# Lattice parameter a and minimum optical phonon frequency for a set of crystals with the wurtzite structure

The table below lists the lattice parameter a and minimum optical phonon frequency of 11 crystals with the wurtzite structure, calculated with PET-OMat-S in UPET.

| crystal | a (Å) | min. optical phonon at Γ (cm⁻¹) |
|---|---|---|
| GaP | 3.885 | 70 |
| InP | 4.207 | 53 |
| GaAs | 4.057 | 52 |
| BAs | 3.394 | 129 |
| AcN | 4.256 | 61 |
| GaN | 3.219 | 146 |
| LiF | 3.120 | 136 |
| LiBr | 4.182 | 47 |
| MgO | 3.316 | 185 |
| AlP | 3.891 | 103 |
| BP | 3.201 | 216 |

Among these crystals, the minimum optical phonon frequency is highest for BP (216 cm⁻¹) and lowest for LiBr (47 cm⁻¹). A tendency can be observed for the lattice parameter a to be smaller in crystals whose minimum optical phonon frequency is higher, though not without exceptions. Compared with GaAs, AcN has the higher minimum optical phonon frequency (61 cm⁻¹ against 52 cm⁻¹) and nevertheless the larger lattice parameter a (4.256 Å against 4.057 Å), contrary to the tendency. A further exception is found for MgO and LiF. Although MgO has the higher minimum optical phonon frequency (185 cm⁻¹ against 136 cm⁻¹), its lattice parameter a of 3.316 Å is larger than that of LiF, which is 3.120 Å. Replacing one element by the next member of its group, as in GaN 146 cm⁻¹, GaP 70 cm⁻¹, GaAs 52 cm⁻¹, lowers the minimum optical phonon frequency at each step.